# Crystals of two elements: mean nearest-neighbour distance and density

Calculations with r2SCAN, run in VASP, provide the mean nearest-neighbour distance and density of the 11 crystals of two elements in the table below. Unlike the other columns, the mean atomic mass comes from the formula alone, not from the calculations.

\begin{tabular}{lrrr}
\hline
crystal & mean nearest-neighbour distance (Å) & mean atomic mass (u) & density (g/cm³) \\
\hline
SiO2 (P4\_32\_12) & 1.6122 & 20.0 & 2.320 \\
SiC2 (Imm2) & 1.6876 & 17.4 & 3.293 \\
Sc5Ge3 (P6\_3/mcm) & 2.7594 & 55.3 & 4.553 \\
Sn3Sb4 (P6\_3/m) & 2.8697 & 120.5 & 5.004 \\
TiSe2 (Pbcn) & 2.4690 & 68.6 & 5.150 \\
LaI2 (fluorite) & 3.3964 & 130.9 & 5.405 \\
FeAs2 (Pnnm) & 2.3586 & 68.6 & 7.599 \\
Zn13Fe (C2/m) & 2.5373 & 64.7 & 7.709 \\
LuGe2 (Cmmm) & 2.7339 & 106.7 & 8.817 \\
Nb3Pb (Pm-3n) & 2.7543 & 121.5 & 10.534 \\
LaTl3 (Cu3Au type) & 3.4364 & 188.0 & 10.880 \\
\hline
\end{tabular}

In most cases, a crystal with a higher mean atomic mass also shows a larger mean nearest-neighbour distance. Compare TiSe2 with Sc5Ge3: the mean atomic mass is 68.6 u for TiSe2 and 55.3 u for Sc5Ge3, while the mean nearest-neighbour distance is 2.4690 Å and 2.7594 Å. So the crystal with the higher mean atomic mass here has the smaller mean nearest-neighbour distance.